Table of minimum optical phonon frequency and band gap for crystals of space group I-4m2 that contain phosphorus

Values of minimum optical phonon frequency and band gap for 13 crystals of space group I-4m2 that contain phosphorus. They were calculated in the unnamed plane-wave code with PBEsol.

\begin{tabular}{lrr}
\hline
crystal & min. optical phonon at Γ (cm⁻¹) & band gap (eV) \\
\hline
Al3Ga2P5 & 77.8 & 1.456 \\
AlGa4P5 & 76.1 & 1.441 \\
Al2InAs2P & 62.3 & 1.178 \\
Ga2InP3 & 71.9 & 1.140 \\
Ga3In2P5 & 57.3 & 1.036 \\
Al2CuPSe2 & 64.1 & 0.919 \\
Ga3As2P & 71.9 & 0.836 \\
AlIn4As3P2 & 44.7 & 0.370 \\
Ga2CuPSe2 & 59.9 & 0.161 \\
CaZnNiP2 & 69.4 & 0.000 \\
In5Bi2P3 & 21.1 & 0.000 \\
GaIn2Sb2P & 42.8 & 0.000 \\
In2CuPSe2 & 48.8 & 0.000 \\
\hline
\end{tabular}

- For Al2CuPSe2 0.919 eV, Ga2CuPSe2 0.161 eV, In2CuPSe2 0.000 eV, only one element differs, going down its group. Each step lowers the band gap.
- A higher minimum optical phonon frequency mostly goes with a larger band gap in this table.
- An example that breaks the trend is CaZnNiP2, whose minimum optical phonon frequency of 69.4 cm⁻¹ is higher than the 57.3 cm⁻¹ of Ga3In2P5, but whose band gap of 0.000 eV is smaller than the 1.036 eV of Ga3In2P5.
- The 5 crystals that contain aluminium have a mean band gap of 1.073 eV. The others have a mean band gap of 0.397 eV.